## Minimum direct gaps in a set of crystals that contain molybdenum

We calculated the minimum direct gaps of 9 crystals that contain molybdenum with LDA, using GPAW 26.7.0 with local orbitals, and the results are collected in the table. The geometry of each crystal comes from an earlier relaxation with PBE+D3(BJ). The mean atomic mass in the table is taken from the formula rather than from the calculations.

| crystal | structure | minimum direct gap (eV) | mean atomic mass (u) |
|---|---|---|---|
| W2Mo2Se5S3 | P3m1 | 1.07 | 87.55 |
| MoTeSe | P-3m1 | 1.24 | 100.84 |
| Mo2TeSeS2 | Cm | 1.21 | 77.10 |
| W2MoSe3S3 | Cm | 1.39 | 88.52 |
| Mo4TeSeS6 | Pm | 1.09 | 65.23 |
| MoSeS | P-6m2 | 0.87 | 68.99 |
| W2Mo2Se3S5 | Cm | 1.32 | 79.73 |
| Mo2SeS3 | Cm | 1.40 | 61.18 |
| Mo4TeSe6S | Pm | 0.97 | 84.77 |

In this set, the minimum direct gap does not follow the mean atomic mass in any recognisable way. No crystal in the table exceeds Mo2SeS3 in minimum direct gap, which reaches 1.40 eV there, and none falls below MoSeS, at 0.87 eV. By mean atomic mass alone, W2Mo2Se5S3 (87.55 u) and W2MoSe3S3 (88.52 u) are hard to tell apart. Their minimum direct gaps, 1.07 eV and 1.39 eV, are clearly different.